Calculated Debye temperature and volume per atom for crystals of three elements

The values in the following table are the Debye temperature and volume per atom of 10 crystals of three elements. I obtained them from SevenNet-0 calculations carried out in SevenNet.

| crystal | structure | elastic Debye temperature (K) | volume per atom (Å³) |
|---|---|---|---|
| Hf2SiN4 | Cc | 434.56 | 11.81 |
| La2CdS4 | spinel | 225.40 | 29.45 |
| MnFe2Pt | P3m1 | 299.66 | 12.85 |
| Ti3CN2 | P-3m1 | 845.41 | 9.80 |
| Mg3CdH8 | Cmmm | 397.19 | 10.21 |
| ZrTaMo | Cmmm | 160.96 | 18.70 |
| Cd6TeSe5 | P3m1 | 156.40 | 30.95 |
| W2MoC3 | P-6m2 | 493.46 | 10.54 |
| AlCoCu2 | P-3m1 | 374.45 | 12.36 |
| FeNi2Cu | P2/m | 390.54 | 11.22 |

On the whole, the volume per atom is smaller where the Debye temperature is higher. Compare Hf2SiN4 and Mg3CdH8. Although the Debye temperature of Hf2SiN4 (434.56 K) is higher than that of Mg3CdH8 (397.19 K), the volume per atom of Hf2SiN4 (11.81 Å³) is larger than that of Mg3CdH8 (10.21 Å³).